On the change in volume per atom and distance to the site's neighbours of point defects in crystals that contain sulfur

Below are the change in volume per atom and distance to the site's neighbours of 12 point defects in crystals that contain sulfur. All values were calculated with PET-OMAD-S in UPET.

```
crystal	crystal structure	defect	change in volume (%)	mean distance to neighbours (Å)
In2SeS2	Cc	25% Br	6.742	2.96
Pb2SeS	R-3m	14.3% P	-0.429	2.88
TaAu3Te2S2	Cmm2	25% Bi, −0.8% biaxial strain in the (010) plane	-1.296	2.82
Cd4Se3S	Pm-3m	12.5% In	0.732	2.79
Ge2TeS	Cm	Cl-doped, −2% biaxial strain in the (100) plane, cell of 36 atoms	0.279	2.76
In3Bi3S8	R-3m	Cd-doped, cell of 28 atoms	2.554	2.73
PbS	rock salt	3.7% Mg	-1.133	2.71
MgPb7S8	P2/m	7.14% Ga	-2.292	2.58
Cd6Se5S	R3	16.7% Ag	-1.745	2.56
Cu2ZnSnS4	I-42m	20% Hf	-0.273	2.41
ZnCd3SeS3	Ima2	Al-doped, cell of 32 atoms	0.482	2.32
Al2CS	R3m	14.3% P	0.559	1.82
```

The distance to the site's neighbours ranged from 1.82 Å for Al2CS with 14.3% P to 2.96 Å for In2SeS2 with 25% Br. Across the table, the distance to the site's neighbours gave no clear indication of the change in volume per atom. Cd-doped In3Bi3S8 and PbS with 3.7% Mg had nearly the same distance to the site's neighbours, 2.73 Å and 2.71 Å, but clearly different change in volume per atom: 2.554 % against -1.133 %.